## Calculated minimum direct gaps for crystals that contain silicon

The table lists 13 crystals that contain silicon together with their minimum direct gaps, as calculated with AM05 in Quantum ESPRESSO 7.5. The crystal structures were relaxed beforehand with PBEsol. Unlike the other columns, the mean atomic mass comes straight from the formula rather than from the calculations.

<table>
<tr><th>crystal</th><th>mean atomic mass (u)</th><th>minimum direct gap (eV)</th></tr>
<tr><td>Si2Sn (I-4m2)</td><td>58.29</td><td>0.28</td></tr>
<tr><td>HgSiH2O4 (Pm)</td><td>36.84</td><td>1.15</td></tr>
<tr><td>SiGe (zinc blende)</td><td>50.36</td><td>1.52</td></tr>
<tr><td>Zn2SiO4 (spinel)</td><td>31.83</td><td>2.51</td></tr>
<tr><td>Zr2HfSiO8 (C2/m)</td><td>43.08</td><td>2.56</td></tr>
<tr><td>Si3N4 (Fd-3m)</td><td>20.04</td><td>3.33</td></tr>
<tr><td>ZrHfTiSiO8 (I-4)</td><td>39.47</td><td>3.50</td></tr>
<tr><td>Si2SnO6 (C2)</td><td>30.10</td><td>3.57</td></tr>
<tr><td>Si3N4 (I-43d)</td><td>20.04</td><td>4.16</td></tr>
<tr><td>TiSi2O6 (C2)</td><td>22.23</td><td>4.39</td></tr>
<tr><td>SiO2 (P4_12_12)</td><td>20.03</td><td>5.69</td></tr>
<tr><td>SiO2 (C222_1)</td><td>20.03</td><td>5.72</td></tr>
<tr><td>SiO2 (I-42d)</td><td>20.03</td><td>5.90</td></tr>
</table>

On the whole, the mean atomic mass goes down as the minimum direct gap goes up, although some crystals may not fit the trend. Compare Zr2HfSiO8 with HgSiH2O4. The minimum direct gap is larger for Zr2HfSiO8 (2.56 eV against 1.15 eV), but the mean atomic mass of Zr2HfSiO8 is higher (43.08 u against 36.84 u).

Keep in mind that these results say nothing about whether every crystal here can actually be made. Some exist only on paper.